# Surface energy and mean nearest-neighbour distance of films that contain cobalt

All values in this table were calculated with PET-OMat-S, using UPET. It covers the surface energy and mean nearest-neighbour distance of 11 films that contain cobalt.

| crystal | crystal structure | film | surface energy (J/m²) | mean nearest-neighbour distance (Å) |
|---|---|---|---|---|
| CoSi(110) | CsCl type | 13.8 Å | 0.819 | 2.37 |
| CoPdSn2(10-10) | P-3m1 | 13.6 Å | 0.951 | 2.60 |
| Co2SiGe(100) | P2_1 | 9.1 Å | 1.409 | 2.33 |
| Al2CoNi(010) | Pmc2_1 | 4.9 Å | 1.436 | 2.34 |
| ZnCo(11-20) | WC type | 3.8 Å | 1.497 | 2.40 |
| FeCo2Si6(10-10) | P-3m1 | 6.5 Å | 1.684 | 2.29 |
| AlCo(001) | C2/m | 3.9 Å | 1.884 | 2.45 |
| MnCo2Pd(110) | P4mm | 5.8 Å | 1.899 | 2.46 |
| Co2Pd(10-10) | P6_3/mmc | 14.5 Å | 1.909 | 2.44 |
| MnCo3(111) | Cu3Au type | 3.9 Å | 2.175 | 2.39 |
| ZrCo2Si2(100) | I4/mmm | 7.4 Å | 2.417 | 2.35 |

The upper end of the surface energy range was 2.417 J/m², for ZrCo2Si2(100). The lower end was 0.819 J/m², for CoSi(110). Across these crystals, the surface energy gave no useful indication of the mean nearest-neighbour distance.